### Surface energy and mean nearest-neighbour distance of films that contain arsenic

This table lists the surface energy and mean nearest-neighbour distance of 10 films that contain arsenic. All values were calculated with MACE-MPA-0 in MACE 0.3.16.

```
crystal             crystal structure    film  surface energy (J/m²)  mean nearest-neighbour distance (Å)
In2BAs3(11-20)                   P3m1   8.0 Å                   0.11                               2.3504
Ga2In3As2P3(11-20)                R3m   4.1 Å                   0.47                               2.4595
AlGa2SbAs2(11-20)                P3m1   8.2 Å                   0.49                               2.4950
CaZn2SbAs(11-20)                 P3m1   8.5 Å                   0.53                               2.6746
In3AsP2(11-20)                   P3m1   6.3 Å                   0.53                               2.5592
LaAs(001)                   rock salt  12.2 Å                   0.57                               3.0393
Ga2AsP(11-20)                     R3m   8.0 Å                   0.62                               2.3793
Ga5AsP4(11-20)                    R3m   5.9 Å                   0.70                               2.3523
Al2Ga3AsP4(010)                    Cm   7.8 Å                   0.72                               2.3531
AlGa4As5(100)                     I-4   9.0 Å                   0.85                               2.5231
```

In this table the surface energy and the mean nearest-neighbour distance show no clear relation. The mean nearest-neighbour distance ranges from 2.3504 Å for In2BAs3(11-20) to 3.0393 Å for LaAs(001).